**Crystals of space group P3m1 that contain silicon: maximum zone-centre phonon frequency without LO shift, mean nearest-neighbour distance and shear modulus**

For 9 crystals of space group P3m1 that contain silicon, the maximum zone-centre phonon frequency without LO shift, mean nearest-neighbour distance and shear modulus were computed at the MACE-MPA-0 level in MACE and are listed here.

```
crystal	max. phonon at Γ, no LO shift (cm⁻¹)	mean nearest-neighbour distance (Å)	shear modulus (GPa)
Si7GeC8	867	1.908	153.9
Si7SnC8	857	1.911	138.7
Si7PbC8	852	1.927	131.3
MoSi4C5	836	1.902	122.2
SiGePb	359	2.538	16.1
CoNiOsSi6	352	2.340	31.3
V2Ni6Si3Ge	342	2.399	35.1
PdPtSi	323	2.451	56.5
Ni2Ru5Si2Ge2	320	2.464	33.6
```

Si7GeC8 came out with the highest shear modulus, 153.9 GPa, while SiGePb had the lowest shear modulus, 16.1 GPa. There was a general trend in the table for the mean nearest-neighbour distance to be smaller when the shear modulus was higher.

Comparing Si7SnC8 with MoSi4C5 gave an exception. Si7SnC8 had a higher shear modulus, 138.7 GPa against 122.2 GPa, and still a mean nearest-neighbour distance that was larger, 1.911 Å against 1.902 Å. PdPtSi and CoNiOsSi6 also went against the trend: PdPtSi had the higher shear modulus (56.5 GPa against 31.3 GPa), yet its mean nearest-neighbour distance was larger than that of CoNiOsSi6 (2.451 Å against 2.340 Å). Replacing one element by heavier members of its group gave the series Si7GeC8 153.9 GPa, Si7SnC8 138.7 GPa, Si7PbC8 131.3 GPa. The shear modulus decreased at each step.